Computed bulk modulus, volume per atom, transverse speed of sound and density across crystals that contain fluorine

For 7 crystals that contain fluorine, I calculated bulk modulus, volume per atom, transverse speed of sound and density with vdW-DF-C09 in SIESTA, and the table collects them.

| crystal | structure | bulk modulus (GPa) | volume per atom (Å³) | transverse speed of sound (km/s) | density (g/cm³) |
|---|---|---|---|---|---|
| HfNF | half-Heusler | 206.6 | 11.268 | 2.251 | 10.4 |
| ZrNF | half-Heusler | 213.4 | 11.540 | 3.459 | 6.0 |
| KNaZn2F6 | Fm-3m | 82.3 | 13.128 | 3.161 | 3.9 |
| CsKMg2F6 | Fm-3m | 77.7 | 13.917 | 3.579 | 4.0 |
| CaSiF6 | Fm-3m | 69.5 | 15.258 | 3.340 | 2.5 |
| Cs2ClF | P4/mbm | 23.6 | 29.387 | 1.640 | 4.5 |
| Cs2BrF | P4/mbm | 21.5 | 32.340 | 1.474 | 4.7 |

In general, a higher bulk modulus goes with a smaller volume per atom in this table. Against the tendency, ZrNF and HfNF stand the other way round in volume per atom: ZrNF has the higher bulk modulus (213.4 GPa vs. 206.6 GPa), but a volume per atom of 11.540 Å³, which is larger than 11.268 Å³. Of all entries, ZrNF shows the highest bulk modulus, 213.4 GPa, and Cs2BrF the lowest, 21.5 GPa.